Calculations with GFN1-xTB in tblite yield the elastic constant C44, estimated Vickers hardness, bulk modulus and minimum optical phonon frequency for 8 crystals of space group P-4m2. These values make up the table.

| crystal | C44 (GPa) | estimated Vickers hardness (GPa) | bulk modulus (GPa) | min. optical phonon at Γ (cm⁻¹) |
|---|---|---|---|---|
| Si3Sn | 38 | 4.96 | 80 | 73.2 |
| SiGe3 | 43 | 5.45 | 73 | 69.9 |
| Si7Sn | 45 | 5.83 | 81 | 59.6 |
| Al4As3P | 40 | 4.54 | 69 | 54.7 |
| Ga3AlAs4 | 31 | 3.90 | 51 | 54.5 |
| AlIn5P6 | 35 | 4.03 | 69 | 43.2 |
| In3AsP2 | 24 | 2.94 | 63 | 29.9 |
| Si5Sn3 | 34 | 4.23 | 72 | 22.9 |

At 73.2 cm⁻¹, the minimum optical phonon frequency of Si3Sn is the highest in the table. At the other end stands Si5Sn3, with 22.9 cm⁻¹. The estimated Vickers hardness broadly follows the minimum optical phonon frequency. One exception is Si3Sn. Its minimum optical phonon frequency of 73.2 cm⁻¹ exceeds the 59.6 cm⁻¹ of Si7Sn, but its estimated Vickers hardness (4.96 GPa) is lower than that of Si7Sn (5.83 GPa).